Results for crystals of space group Cm that contain carbon: density and volume per atom

I computed the density and volume per atom for 19 crystals of space group Cm that contain carbon with LDA, using SIESTA, and collect the results in the following table.

| crystal | density (g/cm³) | volume per atom (Å³) |
|---|---|---|
| TaW2CN2 | 16.067 | 10.140 |
| Ta2W2CN3 | 13.330 | 12.202 |
| HfTa2NbC4 | 12.795 | 11.053 |
| Ti2Ta2CN3 | 9.168 | 11.584 |
| TiMoCN | 6.737 | 10.465 |
| HfSi3Ge2C2 | 6.261 | 14.322 |
| SiGe5C4 | 5.567 | 13.102 |
| SrZrC2I2 | 5.462 | 23.142 |
| Si3Ge2PbC2 | 5.415 | 17.659 |
| Y2C2IBr | 5.252 | 21.532 |
| Si3Ge2SnC2 | 4.896 | 15.780 |
| Si4GeSn2C3 | 4.793 | 15.884 |
| Si2GeSnC | 4.785 | 18.014 |
| Si2SnC2 | 4.710 | 14.024 |
| Si4Ge3Sn2C | 4.626 | 20.808 |
| Si2GeC2 | 4.179 | 12.144 |
| SnC7 | 4.178 | 10.074 |
| Si9SnC2 | 3.221 | 16.989 |
| Si3C5 | 2.698 | 11.104 |

I find the largest volume per atom for SrZrC2I2 (23.142 Å³) and the smallest for SnC7 (10.074 Å³). The volume per atom and the density do not appear to be related in any clear way here. The relation I rely on is that density equals mean atomic mass over volume per atom. In u and Å³ this ratio times 1.6605 is the density in g/cm³. For TaW2CN2 the volume per atom is 10.140 Å³, for SnC7 it is 10.074 Å³, nearly the same value. The density, in contrast, is 16.067 g/cm³ for TaW2CN2 and 4.178 g/cm³ for SnC7. Of the crystals in the table, 4 contain nitrogen. Their mean volume per atom is 11.098 Å³, against 15.709 Å³ for the remaining ones.